The density of states near the Fermi level and lattice parameter a of crystals of space group Pmmn compared

The table below lists the density of states near the Fermi level and lattice parameter a of 9 crystals of space group Pmmn, all calculated with rev-vdW-DF2 in VASP.

| crystal | DOS within 0.2 eV of the Fermi level (states/eV per atom) | a (Å) |
|---|---|---|
| CoSBr | 0.27 | 3.39 |
| TiBrO | 0.55 | 3.36 |
| VClO | 0.79 | 3.32 |
| TiClO | 0.53 | 3.24 |
| CuTe | 0.36 | 3.21 |
| TiTaC2 | 0.31 | 3.11 |
| ScBN2 | 0.16 | 2.83 |
| InPN2 | 0.14 | 2.81 |
| BSbN2 | 0.25 | 2.71 |

Of all the crystals in the table, CoSBr has the largest lattice parameter a, 3.39 Å, and BSbN2 the smallest, 2.71 Å. Broadly speaking, the crystals with a larger lattice parameter a are also those with a higher density of states near the Fermi level, though the link is a tendency rather than a rule.

CoSBr and TiClO go against this tendency. CoSBr has the larger lattice parameter a (3.39 Å against 3.24 Å), yet its density of states near the Fermi level is lower: 0.27 states/eV per atom against 0.53 states/eV per atom. Among the crystals, 3 contain nitrogen. Their mean lattice parameter a is 2.78 Å, against 3.27 Å for the others.